### Calculated density and volume per atom for crystals of space group Amm2 that contain oxygen

We calculated density and volume per atom for 10 crystals of space group Amm2 that contain oxygen with CHGNet 0.3.0, using the chgnet package, and put the results in the table below. The mean atomic mass is fixed by the formula alone and isn't an output of the calculations.

```json
[
  {"crystal": "PbZrO3", "density (g/cm³)": 7.516, "volume per atom (Å³)": 15.307, "mean atomic mass (u)": 69.28},
  {"crystal": "TiPbSO2", "density (g/cm³)": 6.295, "volume per atom (Å³)": 16.836, "mean atomic mass (u)": 63.83},
  {"crystal": "KHf2FeO6", "density (g/cm³)": 6.455, "volume per atom (Å³)": 14.095, "mean atomic mass (u)": 54.79},
  {"crystal": "NaHf2FeO6", "density (g/cm³)": 6.306, "volume per atom (Å³)": 14.004, "mean atomic mass (u)": 53.18},
  {"crystal": "LiHf2FeO6", "density (g/cm³)": 6.167, "volume per atom (Å³)": 13.887, "mean atomic mass (u)": 51.58},
  {"crystal": "NbWO5", "density (g/cm³)": 5.918, "volume per atom (Å³)": 14.300, "mean atomic mass (u)": 50.96},
  {"crystal": "HfMoO5", "density (g/cm³)": 5.761, "volume per atom (Å³)": 14.596, "mean atomic mass (u)": 50.63},
  {"crystal": "GdY3Cu2O8", "density (g/cm³)": 6.334, "volume per atom (Å³)": 12.716, "mean atomic mass (u)": 48.50},
  {"crystal": "NaLuTi2O6", "density (g/cm³)": 5.377, "volume per atom (Å³)": 12.034, "mean atomic mass (u)": 38.97},
  {"crystal": "MgZn3O4", "density (g/cm³)": 4.574, "volume per atom (Å³)": 12.909, "mean atomic mass (u)": 35.56}
]
```

Roughly speaking, crystals with a higher mean atomic mass tend to have a larger volume per atom too. One exception is NaHf2FeO6 against HfMoO5: NaHf2FeO6 has the higher mean atomic mass (53.18 u versus 50.63 u), but its volume per atom is smaller, 14.004 Å³ versus 14.596 Å³. Here's a clean series where only one element changes down the group: LiHf2FeO6 13.887 Å³, NaHf2FeO6 14.004 Å³, KHf2FeO6 14.095 Å³. Volume per atom climbs at each step.